Here we list density of states near the Fermi level, volume per atom and formation energy for 12 crystals that contain carbon. The calculations used LDA and were run in SIESTA. The mean atomic mass is not a calculated result. It follows from the formula.

| crystal | mean atomic mass (u) | DOS within 0.2 eV of the Fermi level (states/eV per atom) | volume per atom (Å³) | formation energy (eV/atom) |
|---|---|---|---|---|
| MgPbSeC (R3m) | 81 | 0.270 | 22.52 | 0.6362 |
| NbGeSnC (R3m) | 74 | 0.451 | 18.62 | 0.4082 |
| Si5C (P3m1) | 25 | 0.125 | 16.39 | 0.2726 |
| Si4C (Imma) | 25 | 0.136 | 16.18 | 0.4913 |
| Al4GeC2 (R3m) | 29 | 0.268 | 14.06 | 0.1327 |
| TiAlMoC (P-3m1) | 46 | 0.297 | 13.07 | −0.5373 |
| ZrNbCN (R3m) | 53 | 0.327 | 11.35 | −1.4702 |
| TaNb3C4 (Pm-3m) | 63 | 0.337 | 10.84 | −0.6702 |
| Nb2CN (C2/m) | 53 | 0.351 | 10.69 | −1.1701 |
| Ta4CN3 (Cmmm) | 97 | 0.334 | 10.49 | −1.3407 |
| Ti4MoC2N3 (R3m) | 35 | 0.412 | 9.48 | −1.6318 |
| Ti5CN4 (I4/m) | 31 | 0.364 | 9.27 | −2.1660 |

The table shows a trend. Where the volume per atom is larger, the formation energy is mostly higher. Compare ZrNbCN and Nb2CN. ZrNbCN has the larger volume per atom, 11.35 Å³ against 10.69 Å³. But its formation energy is lower, −1.4702 eV/atom against −1.1701 eV/atom. MgPbSeC has the largest volume per atom in the table, 22.52 Å³. Ti5CN4 has the smallest volume per atom, 9.27 Å³. 5 crystals in the table contain nitrogen. Their mean volume per atom is 10.26 Å³, against 15.95 Å³ for the rest. Whether a crystal can be made is not shown by these calculations. Some entries are known only in theory.